### Net spin moments per atom across crystals that contain strontium

For 18 crystals that contain strontium, the table gives the net spin moments per atom as calculated with r2SCAN in VASP. The structures were relaxed beforehand with PBE+U, a different method. Mean atomic masses come from the formulas, not from the calculations.

| crystal | mean atomic mass (u) | net moment per atom (μB) |
|---|---|---|
| Sr2Cr2CdO7 (C2/c) | 41.97 | 0.33 |
| Sr3LuFeO6 (R-3c) | 53.61 | 0.00 |
| BaSrV4O8 (P2_1) | 39.77 | 0.57 |
| Sr5V3Ni2O14 (P-3m1) | 38.85 | 0.04 |
| SrLiVO4 (Cmcm) | 29.93 | 0.00 |
| Sr2LuV3O8 (P4mm) | 45.07 | 0.00 |
| Sr2NiBi2O6 (Cmce) | 67.99 | 0.01 |
| SrCo3Rh4O12 (Im-3) | 43.40 | 0.14 |
| Sr4Ni2O7 (Cmce) | 44.60 | 0.15 |
| Sr2LiMn3O6 (Fmmm) | 36.92 | 0.83 |
| Na3Sr2VO6 (Fddd) | 32.60 | 0.00 |
| Sr3V2FeO9 (P-3m1) | 37.64 | 0.27 |
| Sr5CrFe2O10 (Fmm2) | 42.32 | 0.11 |
| BaSr3Ni4F16 (Cm) | 39.12 | 0.00 |
| Sr3CrRuO7 (Amm2) | 43.99 | 0.01 |
| SrLuFe2O5 (Pmma) | 50.47 | 0.00 |
| Cs2SrMn2F8 (R-3m) | 47.33 | 0.77 |
| Sr2VRhO6 (Fm-3m) | 42.51 | 0.00 |

Across these crystals, net spin moment per atom and mean atomic mass do not follow each other in any clear way.

Whether every one of these crystals can actually be made is not settled by such calculations. Some exist only on paper.